## Calculated distance to the site's neighbours and maximum gap near the Fermi level of point defects in crystals that contain carbon

For 6 point defects in crystals that contain carbon, the distance to the site's neighbours and maximum gap near the Fermi level were calculated with GFN1-xTB using tblite, and the results are given below.

| crystal | crystal structure | defect | mean distance to neighbours (Å) | max. gap near the Fermi level (eV) |
|---|---|---|---|---|
| Si6SnC7 | R3m | 4.76% P | 2.240 | 1.239 |
| Si5PbC6 | P3m1 | Ga-doped, cell of 36 atoms | 2.131 | 2.128 |
| Si5SnC6 | Cm | Sb-doped, cell of 24 atoms | 2.115 | 1.652 |
| C | – | O-doped, sheet, cell of 32 atoms | 1.456 | 0.449 |
| SiGe3C4 | P-43m | In-doped, cell of 32 atoms | 2.212 | 2.817 |
| Si4SnC5 | P3m1 | P-doped, cell of 40 atoms | 2.227 | 1.279 |

Of all entries, Si6SnC7 with 4.76% P has the largest distance to the site's neighbours (2.240 Å) and O-doped C the smallest (1.456 Å). The maximum gap near the Fermi level and the distance to the site's neighbours show no clear relation in this table. Of the crystals, 3 contain tin. Their mean distance to the site's neighbours is 2.194 Å, compared with 1.933 Å for the remainder.